Results for films with (100) faces that contain oxygen: mean nearest-neighbour distance and surface energy

This report covers 12 films with (100) faces that contain oxygen. For each of them I calculated the mean nearest-neighbour distance and surface energy with SevenNet-l3i5 in SevenNet 0.13.0, and the table gives the values.

| crystal | crystal structure | film | mean nearest-neighbour distance (Å) | surface energy (J/m²) |
|---|---|---|---|---|
| TiNbO4(100) | Cmmm | 6.6 Å | 1.91 | 0.56 |
| TiO2(100) | rutile | 11.6 Å | 1.89 | 0.66 |
| Ta2O5(100) | Pmmn | 9.7 Å | 1.92 | 0.75 |
| Sr2ScVO6(100) | I4/m | 11.1 Å | 2.00 | 0.81 |
| BaSrTiO4(100) | I4mm | 7.9 Å | 2.12 | 0.83 |
| Zn2CdO3(100) | Cmc2_1 | 5.1 Å | 1.96 | 0.86 |
| SiGeO4(100) | P-42_1m | 6.5 Å | 1.77 | 0.90 |
| CoSb2O6(100) | P4_2/mnm | 4.7 Å | 1.96 | 1.01 |
| SiO2(100) | rutile | 6.3 Å | 1.74 | 1.05 |
| NbRuO4(100) | Cmmm | 9.7 Å | 1.97 | 1.18 |
| LiGeBO4(100) | I-4 | 11.4 Å | 1.59 | 1.37 |
| RuO2(100) | rutile | 6.7 Å | 1.92 | 1.47 |

I see no clear relation between mean nearest-neighbour distance and surface energy in this table. Among the crystals that contain titanium, 3 in all, the surface energy averages 0.68 J/m², against 1.04 J/m² for the others. Among these results, TiNbO4(100) has the lowest surface energy (0.56 J/m²) and RuO2(100) the highest surface energy (1.47 J/m²). Although TiNbO4(100) (1.91 Å) and RuO2(100) (1.92 Å) are nearly equal in mean nearest-neighbour distance, they differ clearly in surface energy, with 0.56 J/m² and 1.47 J/m² respectively.